The 7 point defects in crystals that contain nitrogen in the table below are compared by their maximum atomic spin moment and gap between filled and empty levels. Every entry is a calculated value, obtained with PBE+D3 as implemented in CP2K. The atomic positions and cell shapes come from a prior relaxation at the r2SCAN level.

```
crystal	crystal structure	defect	max. spin moment of an atom (μB)	gap between filled and empty levels (eV)
KNO3	R3m	Ba-doped, cell of 35 atoms	0.1	0.000
Al5InN6	Cm	Mg-doped, cell of 36 atoms	0.2	0.000
Mg2SiSnN4	Pc	N vacancy (site 1 of 4), cell of 31 atoms	0.4	0.265
Si2GeN4	Imma	C-doped, cell of 28 atoms	0.5	0.000
Si3Ge2SnN8	C2	Ga-doped, cell of 28 atoms	0.6	0.053
SiGe5N8	I-4	6.25% O	0.7	0.018
Si5GeN8	Pm	C-doped, cell of 28 atoms	0.8	0.652
```

Read row by row, the table suggests that the maximum atomic spin moment mostly follows the gap between filled and empty levels upward. The tendency does not hold everywhere. For the N vacancy in Mg2SiSnN4, the gap between filled and empty levels is 0.265 eV, above the 0.018 eV of SiGe5N8 with 6.25% O, but the maximum atomic spin moment of the N vacancy in Mg2SiSnN4, 0.4 μB, is smaller than that of SiGe5N8 with 6.25% O, 0.7 μB. Averaged over the 4 crystals that contain germanium, the maximum atomic spin moment is 0.7 μB. For the remainder, the average is 0.2 μB. Of all the entries, C-doped Si5GeN8 shows the largest maximum atomic spin moment and Ba-doped KNO3 the smallest: 0.8 μB against 0.1 μB.